### Minimum direct gap, effective electron mass and volume per atom of crystals of three elements: calculated values

For 12 crystals of three elements, the minimum direct gap, effective electron mass and volume per atom were computed with PBE+D4 in VASP, and the results appear in the table.

| crystal | minimum direct gap (eV) | electron mass (mₑ) | volume per atom (Å³) |
|---|---|---|---|
| Ga3InSe4 (P3m1) | 0.6 | 0.09 | 25.4 |
| Ca2BrCl3 (P3m1) | 5.3 | 1.02 | 28.7 |
| Zn2BrCl3 (P3m1) | 3.2 | 0.35 | 22.4 |
| NaInO2 (R-3m) | 2.1 | 0.27 | 12.6 |
| RbCdF3 (cubic perovskite) | 4.5 | 0.43 | 18.0 |
| Cu6Br3N (Fm-3m) | 0.6 | 0.29 | 16.9 |
| LaAlO3 (cubic perovskite) | 3.6 | 0.56 | 10.8 |
| AlIn2N3 (Cmc2_1) | 0.7 | 0.11 | 13.7 |
| Al5AuS8 (F-43m) | 1.3 | 0.23 | 18.1 |
| AlInAs2 (P-4m2) | 0.7 | 0.06 | 25.4 |
| CsCdF3 (cubic perovskite) | 4.2 | 0.41 | 18.6 |
| Li2MgO2 (P-3m1) | 5.0 | 0.52 | 8.6 |

- Where the effective electron mass was larger, the minimum direct gap was usually larger too.
- A counterexample came from Cu6Br3N and AlIn2N3: with 0.29 mₑ the effective electron mass of Cu6Br3N was larger than the 0.11 mₑ of AlIn2N3, but its minimum direct gap of 0.6 eV was smaller than 0.7 eV.
- The comparison of LaAlO3 with RbCdF3 turned up a further case. The effective electron mass of LaAlO3 was larger (0.56 mₑ versus 0.43 mₑ), and yet the minimum direct gap of LaAlO3 was smaller (3.6 eV versus 4.5 eV).